Results for crystals that contain boron: volume per atom and density

Listed below are 11 crystals that contain boron with their volume per atom and density, as obtained from SevenNet-0 calculations in SevenNet 0.13.0. The mean atomic mass is not a calculated result but follows directly from the chemical formula.

| crystal | structure | volume per atom (Å³) | density (g/cm³) | mean atomic mass (u) |
|---|---|---|---|---|
| BPO4 | P3_121 | 9.960 | 2.9 | 17.63 |
| BP | zinc blende | 11.636 | 3.0 | 20.89 |
| AlB4N5 | R3m | 6.821 | 3.4 | 14.03 |
| ScB2N3 | Cm | 8.562 | 3.5 | 18.10 |
| Al2GaBN4 | P3m1 | 9.786 | 4.0 | 23.82 |
| FeBO3 | R-3c | 9.310 | 4.1 | 22.93 |
| TiB | Pnma | 10.630 | 4.6 | 29.34 |
| LaB2 | I4/mmm | 18.280 | 4.9 | 53.51 |
| In2BAs2P | I-4m2 | 22.077 | 5.3 | 70.21 |
| SnPbB2O6 | R-3 | 12.480 | 5.9 | 44.35 |
| Ni4B3 | C2/c | 8.471 | 7.5 | 38.17 |

A tendency is seen for the mean atomic mass to be higher where the volume per atom is larger. Against this tendency, the mean atomic mass of BPO4 (17.63 u) is lower than that of Ni4B3 (38.17 u), even though the volume per atom of BPO4 (9.960 Å³) is larger than that of Ni4B3 (8.471 Å³).